## Calculated surface energy and work function for films with (101) faces

The table lists surface energy and work function for 10 films with (101) faces. All values were calculated with PBEsol in GPAW.

| crystal | crystal structure | film | surface energy (J/m²) | work function (eV) |
|---|---|---|---|---|
| RbIn2Au4(101) | I4/mcm | 12.1 Å | 0.7 | 3.3 |
| Zr2Fe(101) | I4/mcm | 10.4 Å | 2.0 | 3.8 |
| In(101) | I4/mmm | 16.2 Å | 0.4 | 3.9 |
| InBi(101) | P4/nmm | 13.8 Å | 0.4 | 4.0 |
| BaRu2P2(101) | I4/mmm | 11.4 Å | 1.6 | 4.3 |
| TlNi2S2(101) | I4/mmm | 10.7 Å | 0.5 | 4.9 |
| Pt2Si(101) | I4/mmm | 13.1 Å | 1.5 | 5.0 |
| ZrSiSe(101) | P4/nmm | 13.2 Å | 1.6 | 5.0 |
| FePt(101) | P4/mmm | 10.9 Å | 2.1 | 5.2 |
| TlCu2Se2(101) | I4/mmm | 3.7 Å | 0.4 | 5.2 |

The work function and the surface energy show no clear relation in this table. The 3 crystals that contain indium have a mean surface energy of 0.5 J/m². The others average 1.4 J/m².